### Band gap, mean nearest-neighbour distance and density in crystals that contain oxygen

This table reports calculated band gap, mean nearest-neighbour distance and density for 11 crystals that contain oxygen. The calculations used HSE06 in VASP. The mean atomic mass requires no calculation, since it is fixed by the chemical formula.

| crystal | structure | band gap (eV) | mean nearest-neighbour distance (Å) | density (g/cm³) | mean atomic mass (u) |
|---|---|---|---|---|---|
| Ba2HfTiO6 | Fm-3m | 4.00 | 2.170 | 7.4 | 59.70 |
| ZnCd5O6 | R32 | 1.16 | 2.141 | 6.7 | 60.29 |
| ZnCdO2 | P-6m2 | 1.17 | 2.135 | 6.3 | 52.45 |
| AlGaO3 | R3c | 5.89 | 1.878 | 5.3 | 28.94 |
| Ba2SO | P-3m1 | 3.24 | 2.895 | 5.2 | 80.68 |
| MgVO2 | C2/m | 2.85 | 2.092 | 4.6 | 26.81 |
| MgZnO2 | Pmc2_1 | 3.82 | 1.969 | 4.2 | 30.42 |
| Rb2O | antifluorite | 2.65 | 2.938 | 4.0 | 62.31 |
| ScVO4 | I4_1/amd | 4.23 | 1.768 | 3.8 | 26.65 |
| SnSiO4 | Pmma | 4.34 | 1.701 | 2.7 | 35.13 |
| TiO2 | Fd-3m | 4.98 | 1.801 | 1.8 | 26.62 |

In most cases, the mean atomic mass is higher where the mean nearest-neighbour distance is larger. Comparing MgVO2 with SnSiO4 gives a counterexample. The mean nearest-neighbour distance of MgVO2 (2.092 Å) exceeds that of SnSiO4 (1.701 Å), while the mean atomic mass of MgVO2 (26.81 u) is lower than that of SnSiO4 (35.13 u).